# Calculated band gap and effective hole mass of single layers

Using PBE calculations run in CP2K, the band gap and effective hole mass were determined for 9 single layers. The results are shown below. Structural relaxation had been carried out with r2SCAN+D3(BJ) before the properties were calculated.

```
crystal,band gap (eV),hole mass (mₑ)
Zr2HfSe6,0.60,0.178
Hf2TiS6,0.67,0.221
HfSeS,0.94,0.215
W2TeSe3,1.45,0.440
PtSn2Se5S,1.53,0.620
WMo2Se3S3,1.61,0.542
WMoSe2S2,1.62,0.484
W2MoS6,1.66,3.499
WMoS4,1.71,2.466
```

The two ends of the range in effective hole mass are marked by W2MoS6, with 3.499 mₑ, and by Zr2HfSe6, with 0.178 mₑ. The band gap and the effective hole mass broadly rise together. Where the band gap is larger, the effective hole mass is usually larger too. The trend does not hold for every pair. For WMoSe2S2 the band gap is 1.62 eV, larger than the 1.53 eV of PtSn2Se5S, but the effective hole mass of WMoSe2S2 is 0.484 mₑ, which is smaller than the 0.620 mₑ found for PtSn2Se5S. Separating the table into the 6 crystals that contain selenium and the rest gives mean values of the effective hole mass of 0.413 mₑ and 2.062 mₑ respectively.